My calculations with WC in SIESTA gave the effective hole mass and band gap of the 11 crystals that contain selenium shown in the table. The crystal structures used here had already been relaxed with r2SCAN.

```
crystal	hole mass (mₑ)	band gap (eV)
Cd4TeSe2S (Pmm2)	0.1	0.3
TlAg3Se2 (C2/m)	0.2	0.4
Cd5Te3Se2 (Cm)	0.1	0.5
Zn6Te3Se2S (P3m1)	0.3	0.6
Zn5Te4Se (R3m)	0.2	0.8
Mg4PbSe2S3 (I4mm)	0.9	1.0
Ga2HgSe4 (I-4)	0.3	1.0
Zn5Te3Se2 (Cm)	0.2	1.1
Sc4Cu4Se7S (Imm2)	1.2	1.2
Lu4Cu4Se7S (Imm2)	1.2	1.3
Mg4TeSe3 (P3m1)	0.5	1.7
```

I found the largest band gap for Mg4TeSe3, at 1.7 eV, while the smallest belongs to Cd4TeSe2S, at 0.3 eV. In general I found that a larger band gap goes together with a larger effective hole mass, but not in every case. I noticed at least one case that does not fit. With 1.1 eV, the band gap of Zn5Te3Se2 is larger than the 0.6 eV of Zn6Te3Se2S, but the effective hole mass of Zn5Te3Se2 is smaller, at 0.2 mₑ against 0.3 mₑ.

Calculations like these do not show whether all of these crystals can actually be made, and some of them exist only on paper.